We calculated the minimum direct gap, effective hole mass and effective electron mass of 10 crystals of four elements with PBEsol+D3(BJ), using GPAW 26.7.0, and collect the results in the table below. All calculations were performed on structures that had previously been relaxed with PBE+D3(BJ). The column for the mean atomic mass contains values derived from the chemical formulae, not from the calculations.

| crystal | structure | mean atomic mass (u) | minimum direct gap (eV) | hole mass (mₑ) | electron mass (mₑ) |
|---|---|---|---|---|---|
| Al2GaBN4 | P-6m2 | 23.8 | 1.994 | 0.515 | 0.28 |
| AlBAsN | P-6m2 | 31.7 | 0.629 | 0.163 | 0.16 |
| Al4TeSe2S | P3m1 | 53.2 | 1.243 | 0.305 | 0.44 |
| InBAsN | P-6m2 | 53.6 | 0.717 | 0.977 | 0.18 |
| CuSbBr2F2 | Pmn2_1 | 63.9 | 0.914 | 2.022 | 0.63 |
| Ga6In2Se5S3 | P3m1 | 71.2 | 0.674 | 0.231 | 0.12 |
| GaInSeS | R3m | 73.9 | 0.679 | 0.226 | 0.11 |
| GaInSeS | P-6m2 | 73.9 | 0.565 | 0.192 | 0.10 |
| Ga4TeSe2S | P3m1 | 74.6 | 0.507 | 0.269 | 0.11 |
| GaIn3Se2S2 | P3m1 | 79.5 | 0.482 | 0.167 | 0.09 |

Of all entries, the effective electron mass is largest for CuSbBr2F2, at 0.63 mₑ, and smallest for GaIn3Se2S2, at 0.09 mₑ. A larger effective electron mass is, for most of the crystals, accompanied by a larger minimum direct gap.

This trend is not without exceptions. AlBAsN has a larger effective electron mass than GaInSeS (R3m) (0.16 mₑ against 0.11 mₑ), yet its minimum direct gap is smaller (0.629 eV against 0.679 eV). The mean effective electron mass is 0.14 mₑ among the 6 crystals that contain gallium and 0.35 mₑ among the remaining ones.